**Calculated volume per atom, formation energy and band gap of crystals that contain oxygen**

We computed the volume per atom, formation energy and band gap of 14 crystals that contain oxygen with PBE in SIESTA. The values are listed below.

<table>
<tr><th>crystal</th><th>structure</th><th>volume per atom (Å³)</th><th>formation energy (eV/atom)</th><th>band gap (eV)</th></tr>
<tr><td>MgCu2O3</td><td>Cmc2_1</td><td>11.973</td><td>−1.19</td><td>0.00</td></tr>
<tr><td>MoSnO5</td><td>Amm2</td><td>14.742</td><td>−1.57</td><td>0.00</td></tr>
<tr><td>VO2</td><td>I4/m</td><td>12.081</td><td>−2.47</td><td>0.00</td></tr>
<tr><td>CrPtO2</td><td>C2/m</td><td>11.261</td><td>−1.39</td><td>0.00</td></tr>
<tr><td>InCu3O2</td><td>Pmma</td><td>16.104</td><td>−0.35</td><td>0.00</td></tr>
<tr><td>MgSiO3</td><td>Cm</td><td>10.673</td><td>−2.50</td><td>1.05</td></tr>
<tr><td>NaBiO2</td><td>I4_1/amd</td><td>15.486</td><td>−1.36</td><td>1.06</td></tr>
<tr><td>GaInO3</td><td>R32</td><td>11.851</td><td>−1.72</td><td>1.16</td></tr>
<tr><td>BaSrTi2O6</td><td>Fm-3m</td><td>12.651</td><td>−3.27</td><td>1.74</td></tr>
<tr><td>RbScTi2O6</td><td>I-42m</td><td>11.574</td><td>−2.97</td><td>1.88</td></tr>
<tr><td>BaTa2O6</td><td>Pbam</td><td>14.262</td><td>−3.08</td><td>2.82</td></tr>
<tr><td>SrLaScO4</td><td>I4mm</td><td>14.905</td><td>−3.38</td><td>3.33</td></tr>
<tr><td>Si3GeO8</td><td>Fmm2</td><td>19.124</td><td>−2.30</td><td>4.46</td></tr>
<tr><td>BaLi2MgP2O8</td><td>P-3</td><td>11.551</td><td>−2.58</td><td>5.57</td></tr>
</table>

The volume per atom ranges from 10.673 Å³ for MgSiO3 to 19.124 Å³ for Si3GeO8. No clear trend links the formation energy to the volume per atom in this table. Although the volume per atom of MoSnO5 (14.742 Å³) is close to that of SrLaScO4 (14.905 Å³), the two differ clearly in formation energy, with −1.57 eV/atom and −3.38 eV/atom. Averaged over the 3 crystals that contain magnesium, the volume per atom is 11.399 Å³. For the others, the mean is 14.004 Å³. Volumes calculated with PBE are usually a little larger than measured volumes. The densities are correspondingly slightly too low.